Mean nearest-neighbour distance, band gap and density in a set of crystals of space group Pa-3

The table below lists the mean nearest-neighbour distance, band gap and density of 9 crystals of space group Pa-3, as calculated with optB88-vdW in VASP 6.6.1. Mean atomic masses are fixed by the chemical formula and therefore require no calculation.

<table>
<tr><th>crystal</th><th>mean nearest-neighbour distance (Å)</th><th>band gap (eV)</th><th>density (g/cm³)</th><th>mean atomic mass (u)</th></tr>
<tr><td>CO2</td><td>1.1730</td><td>6.748</td><td>1.788</td><td>15</td></tr>
<tr><td>MgO2</td><td>1.7075</td><td>3.775</td><td>3.260</td><td>19</td></tr>
<tr><td>Se2C</td><td>1.7108</td><td>2.273</td><td>3.171</td><td>57</td></tr>
<tr><td>PdS2</td><td>2.2175</td><td>0.000</td><td>5.342</td><td>57</td></tr>
<tr><td>RuSe2</td><td>2.5042</td><td>0.245</td><td>7.872</td><td>86</td></tr>
<tr><td>PdSe2</td><td>2.5168</td><td>0.000</td><td>7.096</td><td>88</td></tr>
<tr><td>PtSb2</td><td>2.7235</td><td>0.000</td><td>10.268</td><td>146</td></tr>
<tr><td>PdSb2</td><td>2.7244</td><td>0.000</td><td>8.155</td><td>117</td></tr>
<tr><td>PdTe2</td><td>2.7712</td><td>0.000</td><td>7.971</td><td>121</td></tr>
</table>

As a rule, those crystals whose mean atomic mass is higher also have a mean nearest-neighbour distance that is larger. An exception is PtSb2 compared with PdSb2. Its mean atomic mass is higher: 146 u versus 117 u. Its mean nearest-neighbour distance is smaller: 2.7235 Å versus 2.7244 Å.

A steady rise in the mean nearest-neighbour distance is seen down the group in the series PdS2 2.2175 Å, PdSe2 2.5168 Å, PdTe2 2.7712 Å. The mean nearest-neighbour distance ranges from 1.1730 Å for CO2 to 2.7712 Å for PdTe2.